**Calculated band gap and mean nearest-neighbour distance of crystals of space group I4_1/amd**

The following table summarizes the band gap and mean nearest-neighbour distance of 15 crystals of space group I4_1/amd, as calculated with VASP 6.6.1 at the revTPSS level. The mean atomic mass in the table is not a result of the calculations but follows directly from the chemical formula.

```
crystal  band gap (eV)  mean nearest-neighbour distance (Å)  mean atomic mass (u)
HfGeO4             4.3                                 1.81                    53
TiO2               2.1                                 1.95                    27
CrB                0.0                                 1.96                    31
HfSnO4             2.4                                 1.99                    60
Ti2N               0.0                                 2.05                    37
HfO2               4.5                                 2.06                    70
SnO2               1.7                                 2.07                    50
MoB                0.0                                 2.09                    53
WB                 0.0                                 2.10                    97
Si                 0.0                                 2.48                    28
TiSe2              0.0                                 2.53                    69
Ge                 0.0                                 2.62                    73
Sn                 0.0                                 3.01                   119
In                 0.0                                 3.03                   115
Sb                 0.0                                 3.08                   122
```

Crystals with a larger mean nearest-neighbour distance tend to have a higher mean atomic mass as well. An exception is found for Si and HfSnO4. The mean nearest-neighbour distance of Si is larger (2.48 Å against 1.99 Å), yet its mean atomic mass is lower (28 u against 60 u). Down the group, the mean nearest-neighbour distance increases monotonically: CrB 1.96 Å, MoB 2.09 Å, WB 2.10 Å. A similar mean nearest-neighbour distance does not imply a similar mean atomic mass, as shown by SnO2 (2.07 Å, 50 u) and WB (2.10 Å, 97 u). Of all entries, Sb shows the largest mean nearest-neighbour distance (3.08 Å) and HfGeO4 the smallest (1.81 Å).